Table of maximum atomic spin moments for crystals with the spinel structure

This table lists the maximum atomic spin moments of 7 crystals with the spinel structure, which I calculated with LDA in SIESTA. The structures used here had already been relaxed with PBE. The mean atomic mass follows from the chemical formula alone, so it is not a computed result.

```json
[
  {"crystal": "Cr2CdSe4", "mean atomic mass (u)": 76.04, "max. spin moment of an atom (μB)": 3.19},
  {"crystal": "Co2SiO4", "mean atomic mass (u)": 29.99, "max. spin moment of an atom (μB)": 2.54},
  {"crystal": "Co2CuO4", "mean atomic mass (u)": 35.06, "max. spin moment of an atom (μB)": 0.00},
  {"crystal": "ZnFe2Se4", "mean atomic mass (u)": 70.42, "max. spin moment of an atom (μB)": 1.07},
  {"crystal": "Cr2CuO4", "mean atomic mass (u)": 33.08, "max. spin moment of an atom (μB)": 2.52},
  {"crystal": "Mn2ZnSe4", "mean atomic mass (u)": 70.16, "max. spin moment of an atom (μB)": 3.85},
  {"crystal": "V2ZnSe4", "mean atomic mass (u)": 69.02, "max. spin moment of an atom (μB)": 2.09}
]
```

Of all the crystals here, Mn2ZnSe4 has the largest maximum atomic spin moment (3.85 μB) and Co2CuO4 the smallest maximum atomic spin moment (0.00 μB). In this table I see no clear relation between the mean atomic mass and the maximum atomic spin moment. ZnFe2Se4 and Mn2ZnSe4 show how far apart the maximum atomic spin moment can be at nearly equal mean atomic mass: 70.42 u and 70.16 u for the mean atomic mass, 1.07 μB and 3.85 μB for the maximum atomic spin moment.